Below are density, mean nearest-neighbour distance, formation energy and net spin moment per atom of 7 crystals of three elements, all computed with r2SCAN in VASP 6.6.1.

| crystal | density (g/cm³) | mean nearest-neighbour distance (Å) | formation energy (eV/atom) | net moment per atom (μB) |
|---|---|---|---|---|
| FeSbO3 (R3m) | 5.74 | 1.9397 | −1.5093 | 0.0 |
| TaVO4 (Pmmm) | 7.36 | 1.9757 | −2.8354 | 0.3 |
| MnCdS2 (Cm) | 4.09 | 2.4440 | −0.9482 | 0.0 |
| TaCo2Ni (R-3m) | 12.51 | 2.4750 | −0.1976 | 0.2 |
| SrVAs2 (P2_1/c) | 4.36 | 2.5568 | −0.8057 | 0.2 |
| Gd3InN (Pm-3m) | 8.60 | 2.6398 | −1.0917 | 4.4 |
| Cr3NiSb4 (P-3m1) | 7.17 | 2.7102 | −0.1477 | 1.3 |

The formation energy is highest for Cr3NiSb4, at −0.1477 eV/atom, and lowest for TaVO4, at −2.8354 eV/atom. As formation energy rises, mean nearest-neighbour distance mostly rises too. Against this tendency, the formation energy of TaCo2Ni exceeds that of Gd3InN (−0.1976 eV/atom against −1.0917 eV/atom), while its mean nearest-neighbour distance is smaller: 2.4750 Å against 2.6398 Å.